The entries of the following table give the elastic constant C11, density and minimum optical phonon frequency of 9 crystals of space group R3, as computed with SevenNet-l3i5 in SevenNet 0.13.0.

```
crystal      C11 (GPa)  density (g/cm³)  min. optical phonon at Γ (cm⁻¹)
Zn2WGeO6         152.9              6.4                             51.9
Li2TaNbS6         66.3              4.1                             49.6
Li2NbSbS6         55.7              3.5                             70.0
ScAlGaInSe6       89.7              5.1                             43.8
Ga2InBiO6        247.9              7.5                            103.8
Li2NbVS6          67.9              3.1                             79.3
Lu2GaInO6        275.9              8.3                            115.4
Pt4Bi7Sb         104.5             12.5                             29.7
Al2GaInS6        143.7              3.7                             79.7
```

At 275.9 GPa, the elastic constant C11 of Lu2GaInO6 is highest among these crystals, and at 55.7 GPa, that of Li2NbSbS6 is lowest. On the whole, the density follows the elastic constant C11, with crystals of higher elastic constant C11 mostly showing a higher density.

A counterexample is provided by Zn2WGeO6, whose elastic constant C11 of 152.9 GPa is higher than the 104.5 GPa of Pt4Bi7Sb, while its density of 6.4 g/cm³ is lower than that of Pt4Bi7Sb, which is 12.5 g/cm³. Likewise, Al2GaInS6 does not follow the tendency when set beside ScAlGaInSe6. Its elastic constant C11 of 143.7 GPa is higher than the 89.7 GPa of ScAlGaInSe6, while its density, at 3.7 g/cm³, is lower than the 5.1 g/cm³ of ScAlGaInSe6. Averaged over the 3 crystals that contain oxygen, the elastic constant C11 is 225.6 GPa, compared with 88.0 GPa for the others.